# Calculated work function, mean nearest-neighbour distance and maximum atomic spin moment of films with (11-20) faces that contain copper

Using PBEsol in Quantum ESPRESSO, we obtained the work function, mean nearest-neighbour distance and maximum atomic spin moment of 9 films with (11-20) faces that contain copper. The table shows them.

| crystal | crystal structure | film | work function (eV) | mean nearest-neighbour distance (Å) | max. spin moment of an atom (μB) |
|---|---|---|---|---|---|
| FeCu(11-20) | R-3m | 8.7 Å | 4.36 | 2.423 | 2.82 |
| CoCuPt(11-20) | P3m1 | 4.0 Å | 4.98 | 2.416 | 2.01 |
| AlCo2Cu3(11-20) | – | 7 Å, Al at the surface | 4.36 | 2.412 | 1.51 |
| Co2Cu3Ru(11-20) | – | 7 Å, Ru at the surface | 4.60 | 2.411 | 1.80 |
| NiCu(11-20) | WC type | 7.4 Å | 4.59 | 2.384 | 0.54 |
| Co2NiCu3(11-20) | – | 7 Å, Ni at the surface | 4.53 | 2.374 | 1.67 |
| CoNiCu(11-20) | P3m1 | 6.2 Å | 4.57 | 2.370 | 1.91 |
| CoCu(11-20) | – | 7 Å, Co at the surface | 4.54 | 2.362 | 1.85 |
| CrCuS2(11-20) | R3m | 5.2 Å | 4.98 | 2.231 | 2.73 |

The maximum atomic spin moment does not follow the work function in any clear way here.